The energy above the bulk, layer spacing and mean nearest-neighbour distance given here for 6 sheets that contain phosphorus are results of PET-OMAD-S+D3(BJ) calculations carried out with UPET.

```
crystal,form,energy above the bulk (J/m²),layer spacing (Å),mean nearest-neighbour distance (Å)
ScNbP2Br2,3 layers,0.69,5.6534,2.49
WPBr,3 layers,1.06,6.2453,2.47
GeP,2 layers,0.87,5.9265,2.34
Zn2PBr,4 layers,0.45,6.5390,2.33
AlB3P2N2,2 layers,0.51,6.1149,1.61
B4PN3,5 layers,0.42,3.7087,1.51
```

The highest energy above the bulk in the table is found for WPBr (1.06 J/m²), the lowest for B4PN3 (0.42 J/m²). Crystals with a higher energy above the bulk tend to have a larger mean nearest-neighbour distance as well. This does not hold for WPBr and ScNbP2Br2. The energy above the bulk of WPBr is higher, 1.06 J/m² against 0.69 J/m², while its mean nearest-neighbour distance is smaller, 2.47 Å against 2.49 Å.